The table covers 10 crystals that contain ruthenium. Each row gives the volume per atom and Fermi velocity as calculated with PBE in SIESTA.

```
crystal    structure  volume per atom (Å³)  mean Fermi velocity (×10⁵ m/s)
Ti2AlRu       P4/mmm                 15.46                            2.14
Ta2CoRu       P4/mmm                 15.31                            2.70
CoRu       CsCl type                 12.58                            3.12
TiGaAgRu       I-4m2                 15.47                            3.60
TiCuRuW         P4mm                 14.66                            3.65
HgRuP2           R3m                 21.39                            3.71
NbRu2         I4/mmm                 15.40                            3.96
NbRu            R-3m                 16.10                            4.08
Ru3W      Cu3Au type                 14.42                            4.82
RhRu3          P-6m2                 13.89                            5.24
```

There is no clear trend between the volume per atom and the Fermi velocity here. The extremes of the Fermi velocity are RhRu3 at 5.24 ×10⁵ m/s and Ti2AlRu at 2.14 ×10⁵ m/s.